Elastic constant C13 and mean nearest-neighbour distance of crystals that contain tellurium from calculation

Calculations with MACE-MPA-0+D3(BJ) in MACE supplied the elastic constant C13 and mean nearest-neighbour distance shown here for 8 crystals that contain tellurium.

```
crystal	C13 (GPa)	mean nearest-neighbour distance (Å)
Bi2Te3 (R-3m)	31	3.11
Sb2Te2Se (R3m)	28	2.95
ZnHg2Te2S (P3m1)	28	2.65
Sn2TeS3 (R-3m)	27	2.64
ScSb3Te5S (R3m)	25	2.91
Al2TeSe (R3m)	16	2.54
Ga2TeSe (P3m1)	14	2.50
NaLiTe (P4/nmm)	14	2.87
```

- As a rule, though not always, the entries with a higher elastic constant C13 also show a larger mean nearest-neighbour distance.
- Consider ZnHg2Te2S and ScSb3Te5S. Although the elastic constant C13 of ZnHg2Te2S is higher (28 GPa against 25 GPa), its mean nearest-neighbour distance is smaller: 2.65 Å against 2.91 Å.
- Bi2Te3 has the largest mean nearest-neighbour distance in the table, at 3.11 Å, and Ga2TeSe the smallest, at 2.50 Å.